The table below lists the work function and density of states near the Fermi level of 7 films that contain nitrogen, as calculated with rVV10 in VASP 6.6.1. The crystal structures had been relaxed with PBEsol before these calculations.

\begin{tabular}{lrrrr}
\hline
crystal & crystal structure & film & work function (eV) & DOS within 0.2 eV of the Fermi level (states/eV per atom) \\
\hline
NbN(11-20) & WC type & 8.8 Å & 4.4 & 0.553 \\
Zr4CN3(010) & C2/m & 8.1 Å & 3.2 & 0.485 \\
ZrN(10-10) & NiAs type & 5.5 Å & 3.9 & 0.425 \\
Sr4Ca6N5(11-20) & – & 9 Å, Sr at the surface & 2.6 & 0.410 \\
Ca6Mg4N5(11-20) & – & 9 Å, Mg at the surface & 3.5 & 0.370 \\
Ca2N(11-20) & – & 9 Å, Ca at the surface & 2.6 & 0.364 \\
ZnPbPN(11-20) & P3m1 & 7.5 Å & 5.1 & 0.172 \\
\hline
\end{tabular}

The values of the work function and of the density of states near the Fermi level show no evident relation to each other in this table. The highest density of states near the Fermi level in the table is found for NbN(11-20) (0.553 states/eV per atom), the lowest for ZnPbPN(11-20) (0.172 states/eV per atom).